We calculated formation energy and band gap for 11 crystals of space group Pnma that contain oxygen. The runs used PBE in GPAW. Results are in the table.

```
crystal  formation energy (eV/atom)  band gap (eV)
Ir2O3                         -0.17          0.000
NaSbO3                        -1.53          1.345
Cs3ClO                        -1.39          1.598
InBiO3                        -1.33          2.360
PbZrO3                        -2.48          2.667
SrZrO3                        -3.30          3.713
CaZrO3                        -3.31          4.000
YScO3                         -3.55          4.475
ScHO2                         -2.61          4.654
YHO2                          -2.65          4.831
YAlO3                         -3.30          5.704
```

Crystals with a higher formation energy mostly have a smaller band gap. Compare YHO2 and CaZrO3. Formation energy: -2.65 eV/atom and -3.31 eV/atom. Band gap: 4.831 eV and 4.000 eV. So YHO2 has the higher formation energy but the larger band gap. YAlO3 has the largest band gap in the table, at 5.704 eV. Ir2O3 has the smallest, at 0.000 eV. Grouped by whether they contain yttrium: mean band gap is 5.003 eV for the 3 that do and 2.542 eV for those that do not.